This table covers 7 crystals of two elements. For each crystal it gives the Debye temperature and effective electron mass. The values come from calculations with HSE06 in VASP.

| crystal | elastic Debye temperature (K) | electron mass (mₑ) |
|---|---|---|
| Nb2O5 (C2/m) | 341.94 | 0.6 |
| SiO2 (I-42d) | 505.56 | 0.6 |
| SrO (rock salt) | 439.39 | 0.5 |
| SiC (P6_3mc) | 1190.43 | 0.3 |
| Ag2Se (Pn-3m) | 50.81 | 0.3 |
| MgS (wurtzite) | 376.68 | 0.3 |
| ZnS (wurtzite) | 354.97 | 0.2 |

The effective electron mass does not tell us much about the Debye temperature here.